# Point defects in crystals that contain tellurium: defect formation energy and maximum shift of a host atom

The table lists the defect formation energy and maximum shift of a host atom of 15 point defects in crystals that contain tellurium, which we calculate with SevenNet-l3i5+D3(BJ) in SevenNet 0.13.0.

| crystal | crystal structure | defect | defect formation energy (eV) | max. shift of a host atom (Å) |
|---|---|---|---|---|
| GaIn3TeSe3 | P3m1 | Se vacancy (site 3 of 3), cell of 31 atoms | 2.1 | 0.189 |
| Ga4TeSe2S | P3m1 | Se vacancy (site 1 of 2), cell of 31 atoms | 2.5 | 0.153 |
| Bi2Te2Se | R-3m | Te vacancy, cell of 34 atoms | 1.5 | 0.140 |
| Te | P3_121 | H interstitial, cell of 28 atoms | 0.6 | 0.411 |
| Al4TeSe2S | P3m1 | S vacancy, cell of 31 atoms | 3.7 | 0.329 |
| WMoTeS3 | P3m1 | Mo vacancy, cell of 23 atoms | 4.9 | 0.061 |
| Cd2PbTe2Se | Cm | Cd vacancy (site 4 of 4), cell of 35 atoms | 1.1 | 0.325 |
| Bi3Sb3Te4Se2 | P3m1 | Sb interstitial, cell of 37 atoms | 1.1 | 2.710 |
| ScSb3Te4Se2 | Pm | Te vacancy (site 2 of 4), cell of 29 atoms | 1.5 | 0.447 |
| Cs2TeCl6 | Fm-3m | Te-on-Cl antisite, cell of 36 atoms | 2.2 | 0.240 |
| MgZn6Te2Se5 | R3m | Te vacancy (next to 4 Zn), cell of 41 atoms | 2.7 | 0.844 |
| Cd2TeSe | P-4m2 | Te interstitial, cell of 33 atoms | 1.2 | 1.503 |
| Sb6Te5Se4 | Cm | Te-on-Se antisite (site 2 of 4), cell of 30 atoms | 0.3 | 0.120 |
| GaIn3Te2Se2 | P3m1 | Te-on-Se antisite (site 1 of 2), cell of 32 atoms | 0.4 | 0.085 |
| Cd6TeSe5 | R3 | Te interstitial, cell of 25 atoms | 1.4 | 1.478 |

The maximum shift of a host atom reaches its maximum for the Sb interstitial in Bi3Sb3Te4Se2 (2.710 Å) and its minimum for the Mo vacancy in WMoTeS3 (0.061 Å). In this table, the maximum shift of a host atom and the defect formation energy show no clear relation. Compare the S vacancy in Al4TeSe2S and the Cd vacancy in Cd2PbTe2Se: the maximum shift of a host atom is almost equal (0.329 Å, 0.325 Å), whereas the defect formation energy differs clearly (3.7 eV, 1.1 eV).

Defect energies refer to neutral defects, with atoms exchanged with the pure elements.